With PBE in VASP 6.6.1, the formation energy and Young's modulus were calculated for 8 crystals that contain tin, and the table collects the results.

| crystal | structure | formation energy (eV/atom) | Young's modulus (GPa) |
|---|---|---|---|
| Si5Sn3 | P-43m | 0.1465 | 102 |
| Si2GeSnO8 | C2 | −2.1218 | 46 |
| SnSiO4 | Cc | −2.0374 | 29 |
| Sn2TeSe | R-3m | −0.3552 | 70 |
| Ti3Sn | Cu3Au type | −0.2631 | 102 |
| Sr6SnPbO2 | Fm-3m | −1.4876 | 82 |
| AlSnAsSe | P4/mmm | −0.2118 | 91 |
| Cd2Sn3O8 | C2/m | −1.4579 | 94 |

The formation energy ranges from −2.1218 eV/atom for Si2GeSnO8 to 0.1465 eV/atom for Si5Sn3. A higher Young's modulus mostly goes with a higher formation energy. The tendency does not hold for Si2GeSnO8 and SnSiO4: the Young's modulus of Si2GeSnO8 is higher (46 GPa against 29 GPa), but its formation energy, −2.1218 eV/atom, is lower than that of SnSiO4, −2.0374 eV/atom. The 4 crystals that contain oxygen have a mean formation energy of −1.7762 eV/atom, the others one of −0.1709 eV/atom.